For 11 point defects in crystals that contain scandium, the distance to the site's neighbours, change in volume per atom and maximum gap near the Fermi level were calculated with rev-vdW-DF2 using VASP 6.6.1, and the results are given below.

| crystal | crystal structure | defect | mean distance to neighbours (Å) | change in volume (%) | max. gap near the Fermi level (eV) |
|---|---|---|---|---|---|
| ScGeBiTe4 | R3m | Ti-doped, cell of 28 atoms | 2.876 | -1.3 | 0.237 |
| ScGeSbTe4 | R3m | Li-doped, cell of 28 atoms | 2.929 | -1.3 | 0.273 |
| Sc4GeTe7 | P-3m1 | As-doped, cell of 36 atoms | 2.831 | -2.0 | 0.279 |
| ScSnSbTe4 | R3m | I-doped, cell of 28 atoms | 3.268 | 0.8 | 0.364 |
| ScGe2SbTe5 | P3m1 | 12.5% Tl | 3.155 | 1.3 | 0.388 |
| ScGe2SbSe5 | P3m1 | 12.5% Ga | 2.834 | -0.3 | 0.424 |
| Sc2Ge2Te5 | P-3m1 | 5% Sb | 2.942 | -0.6 | 0.545 |
| Sc2GeSb2Se7 | P-3m1 | 4.76% I | 3.214 | 1.4 | 0.573 |
| Sc2Ge2S5 | P-3m1 | As-doped, cell of 36 atoms | 2.707 | -0.1 | 0.907 |
| ScAlSe3 | P3m1 | Cd-doped, cell of 35 atoms | 2.638 | 1.4 | 1.344 |
| ScHO2 | Cmc2_1 | 25% N | 1.040 | 6.0 | 3.314 |

Of all entries, ScHO2 with 25% N has the largest change in volume per atom, 6.0 %, and As-doped Sc4GeTe7 the smallest, -2.0 %. Where the change in volume per atom is larger, the maximum gap near the Fermi level is usually larger too. I-doped ScSnSbTe4 has a larger change in volume per atom than Sc2Ge2Te5 with 5% Sb (0.8 % against -0.6 %), yet its maximum gap near the Fermi level is smaller: 0.364 eV against 0.545 eV. Averaged over the 8 crystals that contain germanium, the change in volume per atom is -0.4 %, compared with 2.7 % for the rest.